The following table gives defect formation energy and density of states near the Fermi level for 15 point defects in crystals that contain zirconium, as calculated by Quantum ESPRESSO 7.5 at the PBEsol level.

```
crystal	crystal structure	defect	defect formation energy (eV)	DOS within 0.4 eV of the Fermi level (states/eV per atom)
ZrCo2	cubic Laves	Co vacancy, cell of 23 atoms	2.013	1.277
Zr	hcp	Zr vacancy, cell of 35 atoms	2.135	1.114
Zr4CN	Cmmm	N-on-C antisite, cell of 24 atoms	-2.288	0.572
ZrTi2N3	P2/m	N vacancy (site 1 of 4), cell of 23 atoms	3.094	0.411
ZrHfNb2O8	Pm	O vacancy (next to 3 Nb and 1 Zr), cell of 23 atoms	5.171	0.400
Zr2TiN3	P2/m	Zr vacancy (site 3 of 3), cell of 23 atoms	4.227	0.336
Zr3HfN4	C2/m	N vacancy (next to 2 Hf and 4 Zr), cell of 31 atoms	3.525	0.323
ZrHf4C5	R-3m	Hf vacancy (site 1 of 2), cell of 29 atoms	9.958	0.321
ZrTaC2	P4/mmm	Zr vacancy, cell of 31 atoms	7.086	0.271
ZrHfN2	P4/nmm	Hf vacancy, cell of 31 atoms	2.937	0.269
Zr3NbC4	R-3m	Nb-on-Zr antisite (site 2 of 2), cell of 32 atoms	0.463	0.262
Zr4CN3	Pm-3m	Zr vacancy (next to 2 C and 4 N), cell of 31 atoms	5.168	0.256
Zr2As3Se	P4mm	H interstitial, cell of 25 atoms	0.835	0.250
Zr2CS	P6_3/mmc	C-on-S antisite, cell of 32 atoms	3.881	0.234
ZrZn4As2P2	P4/mmm	P-on-Zn antisite, cell of 36 atoms	1.019	0.222
```

No clear dependence of defect formation energy on density of states near the Fermi level is apparent in these data. Defect formation energy ranges from -2.288 eV for the N-on-C antisite in Zr4CN to 9.958 eV for the Hf vacancy in ZrHf4C5. Similar density of states near the Fermi level does not imply similar defect formation energy: the N vacancy in Zr3HfN4 has 0.323 states/eV per atom and 3.525 eV, the Hf vacancy in ZrHf4C5 has 0.321 states/eV per atom and 9.958 eV.

Each defect is neutral, and its energy is computed for atoms exchanged with the pure elements.